Using PBEsol as implemented in GPAW, the density and degree of spin polarisation near the Fermi level were calculated for 9 crystals that contain manganese. The results are shown below.

| crystal | structure | density (g/cm³) | degree of spin polarisation (%) |
|---|---|---|---|
| Cs2MnTlCl6 | Fm-3m | 4.16 | 100.0 |
| MnCu2Sn | Cmcm | 8.78 | 20.5 |
| MnFe3B4 | Pm | 6.98 | 68.6 |
| MnFe2Pt | I4/mmm | 11.68 | 1.5 |
| MnRu2Si | Heusler | 9.43 | 94.6 |
| NaMnH4 | Cmmm | 2.32 | 68.8 |
| MnPd7 | Cmmm | 11.48 | 11.0 |
| Mn2FePd4Pt | Pmm2 | 11.54 | 25.0 |
| Mn3GaC | Pm-3m | 7.63 | 36.6 |

If we order the crystals by degree of spin polarisation near the Fermi level, the density mostly falls along the list. Not every pair follows this. Although MnRu2Si has a higher degree of spin polarisation near the Fermi level than MnFe3B4 (94.6 % against 68.6 %), its density is higher (9.43 g/cm³ against 6.98 g/cm³). The degree of spin polarisation near the Fermi level is 68.6 % for MnFe3B4 and 68.8 % for NaMnH4, nearly the same. The density, however, is 6.98 g/cm³ for the first and 2.32 g/cm³ for the second.